This table gives calculated minimum optical phonon frequency, elastic constant C44 and mean nearest-neighbour distance for 11 crystals of space group P-6m2. The calculations used SevenNet-0 and were run in SevenNet.

| crystal | min. optical phonon at Γ (cm⁻¹) | C44 (GPa) | mean nearest-neighbour distance (Å) |
|---|---|---|---|
| ZnSiN2 | -374.78 | 136.90 | 1.97 |
| LuYSc2O6 | 45.73 | 76.04 | 2.11 |
| Nb3MoN4 | 63.80 | 96.11 | 2.20 |
| TaW2N3 | 27.20 | 48.29 | 2.20 |
| ZnCd2O3 | 53.01 | 38.99 | 2.20 |
| TaNbN2 | 131.73 | 142.91 | 2.23 |
| FeCo9 | 43.82 | 68.84 | 2.45 |
| Co6WMo | 87.44 | 65.67 | 2.49 |
| TiPdRu2Si2 | -96.32 | 24.47 | 2.50 |
| NiRu5 | 34.98 | 29.84 | 2.59 |
| ZrTaSe2 | 38.75 | 14.36 | 2.65 |

Of all entries, TaNbN2 has the highest elastic constant C44 (142.91 GPa) and ZrTaSe2 the lowest elastic constant C44 (14.36 GPa). Where the mean nearest-neighbour distance is larger, the elastic constant C44 is usually lower. TaNbN2 and LuYSc2O6 are an exception. TaNbN2 has a larger mean nearest-neighbour distance than LuYSc2O6 (2.23 Å and 2.11 Å), but a higher elastic constant C44 (142.91 GPa and 76.04 GPa). The 4 crystals that contain nitrogen have a mean elastic constant C44 of 106.05 GPa, the rest one of 45.46 GPa. Negative values in the table are imaginary frequencies. Where one shows up, the structure is not stable as given.